**Computed minimum direct gaps across a set of crystals of space group P6_3mc**

Using GPAW, the minimum direct gaps of the 7 crystals of space group P6_3mc collected in this table were computed with LDA. All crystal structures were relaxed beforehand with PBE. Unlike the other columns, the mean atomic mass comes from the formula alone, not from the calculations.

```
crystal,minimum direct gap (eV),mean atomic mass (u)
MgCd2Se3,0.741,81.0
MgTe,2.125,76.0
MgZnSe2,1.300,61.9
ZnS,1.808,48.7
ZrSiC2,0.842,35.8
TiC,0.437,29.9
MgS,3.105,28.2
```

Comparing the mean atomic mass with the minimum direct gap across the table reveals no systematic trend. Among these crystals, MgS has the largest minimum direct gap, 3.105 eV, and TiC the smallest minimum direct gap, 0.437 eV.